**Crystals of space group R-3m compared by minimum optical phonon frequency, mean nearest-neighbour distance, density of states near the Fermi level and maximum zone-centre phonon frequency without LO shift**

The table lists minimum optical phonon frequency, mean nearest-neighbour distance, density of states near the Fermi level and maximum zone-centre phonon frequency without LO shift for 10 crystals of space group R-3m. All values were calculated with LDA in SIESTA.

<table>
<tr><th>crystal</th><th>min. optical phonon at Γ (cm⁻¹)</th><th>mean nearest-neighbour distance (Å)</th><th>DOS within 0.2 eV of the Fermi level (states/eV per atom)</th><th>max. phonon at Γ, no LO shift (cm⁻¹)</th></tr>
<tr><td>MgSn</td><td>121</td><td>3.03</td><td>0.303</td><td>251.24</td></tr>
<tr><td>InPbTe</td><td>17</td><td>2.87</td><td>0.191</td><td>174.76</td></tr>
<tr><td>GaAlSb2</td><td>79</td><td>2.84</td><td>0.536</td><td>208.19</td></tr>
<tr><td>Ag3Au2</td><td>39</td><td>2.84</td><td>0.253</td><td>193.70</td></tr>
<tr><td>GeSb2Se4</td><td>39</td><td>2.78</td><td>0.286</td><td>198.79</td></tr>
<tr><td>SrSi2</td><td>96</td><td>2.64</td><td>0.188</td><td>442.32</td></tr>
<tr><td>BaZrN2</td><td>69</td><td>2.39</td><td>0.185</td><td>577.15</td></tr>
<tr><td>In2CN</td><td>115</td><td>2.35</td><td>0.407</td><td>508.71</td></tr>
<tr><td>ZrNbO4</td><td>123</td><td>2.14</td><td>0.983</td><td>589.65</td></tr>
<tr><td>CuPdO2</td><td>153</td><td>1.93</td><td>0.783</td><td>638.58</td></tr>
</table>

As a rule, a higher minimum optical phonon frequency goes with a higher density of states near the Fermi level. Some crystals may not follow it. One exception is SrSi2 compared with GeSb2Se4. The minimum optical phonon frequency of SrSi2 is higher (96 cm⁻¹ against 39 cm⁻¹). Its density of states near the Fermi level, 0.188 states/eV per atom, is still lower than the 0.286 states/eV per atom of GeSb2Se4.